Crystals of space group P-4m2 that contain germanium: calculated elastic constant C13, shear modulus and mean nearest-neighbour distance

Here we gather the calculated elastic constant C13, shear modulus and mean nearest-neighbour distance of 16 crystals of space group P-4m2 that contain germanium. Every value was obtained with PET-OMat-S using UPET.

```
crystal,C13 (GPa),shear modulus (GPa),mean nearest-neighbour distance (Å)
Mn4Co2SiGe,155,101.4,2.451
Ga2FeMoGe2,88,36.0,2.538
CrAl2FeGe2,76,59.4,2.533
Hf4TiSi2GeO16,140,85.2,1.781
SiGe2Pb,36,24.4,2.545
GeSnPbC,48,24.9,2.441
Si14GePb,52,51.6,2.391
VGeSnC,82,17.6,2.229
GeSn4C3,67,42.7,2.284
Ge2SnPb,30,22.8,2.727
Ge3Pb,35,23.5,2.602
Hf2SiGeS2,76,84.3,2.630
Hf2NiPtGe2,107,68.7,2.593
Si4GeC3,121,80.9,1.970
Si7Ge,54,58.8,2.376
Hf4Ti2SiGeO16,137,71.5,1.816
```

A general trend links the two properties, in that a higher elastic constant C13 usually comes with a higher shear modulus. A counterexample is provided by VGeSnC, whose elastic constant C13 of 82 GPa is higher than the 52 GPa of Si14GePb, while its shear modulus (17.6 GPa) is nevertheless lower than the 51.6 GPa of Si14GePb. Another case runs against the tendency too. The elastic constant C13 of Ga2FeMoGe2 is higher than that of Si7Ge, 88 GPa as against 54 GPa, but Ga2FeMoGe2 shows a lower shear modulus, 36.0 GPa as opposed to 58.8 GPa. Of all the crystals in the table, Mn4Co2SiGe has the highest elastic constant C13, at 155 GPa, whereas Ge2SnPb has the lowest elastic constant C13, at 30 GPa. Grouping the table in two, the 5 crystals that contain lead reach a mean elastic constant C13 of 40 GPa, and the other crystals one of 100 GPa. A calculation of this sort does not establish that a crystal can be made, and some of the crystals considered here exist only on paper.